Maximum shift of a host atom, outward shift of the neighbours and maximum atomic spin moment of point defects in crystals that contain chromium

The table below lists maximum shift of a host atom, outward shift of the neighbours and maximum atomic spin moment for 7 point defects in crystals that contain chromium. All values were calculated with PBEsol in the unnamed plane-wave code.

```json
[
  {"crystal": "MgCr2O4", "crystal structure": "I4_1/amd", "defect": "Cr-on-Mg antisite, cell of 28 atoms", "max. shift of a host atom (Å)": 0.064, "mean outward shift of neighbours (Å)": -0.015, "max. spin moment of an atom (μB)": 2.676},
  {"crystal": "Rb3Cr2Cl9", "crystal structure": "P6_3/mmc", "defect": "Rb vacancy (12-fold site), cell of 27 atoms", "max. shift of a host atom (Å)": 0.196, "mean outward shift of neighbours (Å)": 0.002, "max. spin moment of an atom (μB)": 2.487},
  {"crystal": "Hf2CrCN2", "crystal structure": "P3m1", "defect": "Hf vacancy (next to 3 C and 3 N), cell of 23 atoms", "max. shift of a host atom (Å)": 0.276, "mean outward shift of neighbours (Å)": 0.029, "max. spin moment of an atom (μB)": 1.890},
  {"crystal": "Zr4CrN5", "crystal structure": "Immm", "defect": "Zr vacancy (site 2 of 2), cell of 29 atoms", "max. shift of a host atom (Å)": 0.163, "mean outward shift of neighbours (Å)": 0.072, "max. spin moment of an atom (μB)": 2.161},
  {"crystal": "CrCuS2", "crystal structure": "R3m", "defect": "S-on-Cu antisite, cell of 28 atoms", "max. shift of a host atom (Å)": 0.335, "mean outward shift of neighbours (Å)": 0.141, "max. spin moment of an atom (μB)": 2.562},
  {"crystal": "TaCr3Ag2S8", "crystal structure": "R-3m", "defect": "Ag-on-S antisite (next to 1 Ag and 3 Cr), cell of 28 atoms", "max. shift of a host atom (Å)": 0.722, "mean outward shift of neighbours (Å)": 0.257, "max. spin moment of an atom (μB)": 2.758},
  {"crystal": "LaCrAsS", "crystal structure": "P4/nmm", "defect": "As-on-Cr antisite, cell of 32 atoms", "max. shift of a host atom (Å)": 0.697, "mean outward shift of neighbours (Å)": 0.281, "max. spin moment of an atom (μB)": 2.910}
]
```

As a general tendency, the maximum shift of a host atom is larger in crystals whose outward shift of the neighbours is larger. Compare the Zr vacancy in Zr4CrN5 and the Rb vacancy in Rb3Cr2Cl9: the outward shift of the neighbours is larger for the Zr vacancy in Zr4CrN5 (0.072 Å against 0.002 Å), while the maximum shift of a host atom of the Zr vacancy in Zr4CrN5 is smaller (0.163 Å against 0.196 Å). The outward shift of the neighbours ranges from -0.015 Å for the Cr-on-Mg antisite in MgCr2O4 to 0.281 Å for the As-on-Cr antisite in LaCrAsS. For the 3 crystals that contain sulfur, the outward shift of the neighbours averages 0.226 Å. The other crystals average 0.022 Å.